## Calculated formation energy, density of states at the Fermi level and volume per atom for crystals of space group Pm-3m

Here we collect 6 crystals of space group Pm-3m and list their formation energy, density of states at the Fermi level and volume per atom. All values were calculated with PBE, using the unnamed plane-wave code.

```
crystal  formation energy (eV/atom)  DOS at the Fermi level (states/eV per atom)  volume per atom (Å³)
Hf3NbC4                       -0.90                                         0.21                12.210
Zr3NbC4                       -0.85                                         0.22                12.547
NbV3C4                        -0.47                                         0.57                 9.656
Pd4C                           0.23                                         0.82                14.027
Pt4C                           0.45                                         1.05                14.439
Ir4C                           0.64                                         1.24                13.461
```

Of all the crystals listed, Pt4C has the largest volume per atom (14.439 Å³) and NbV3C4 the smallest (9.656 Å³). You will see that volume per atom and formation energy tend to rise together: where the volume per atom is larger, the formation energy is mostly higher as well. The tendency does not hold everywhere. Take Hf3NbC4 and NbV3C4: Hf3NbC4 has the larger volume per atom, 12.210 Å³ against 9.656 Å³, but its formation energy of -0.90 eV/atom is lower than the -0.47 eV/atom of NbV3C4. Among the crystals that contain niobium, of which there are 3, the volume per atom averages 11.471 Å³. The rest of the table averages 13.976 Å³.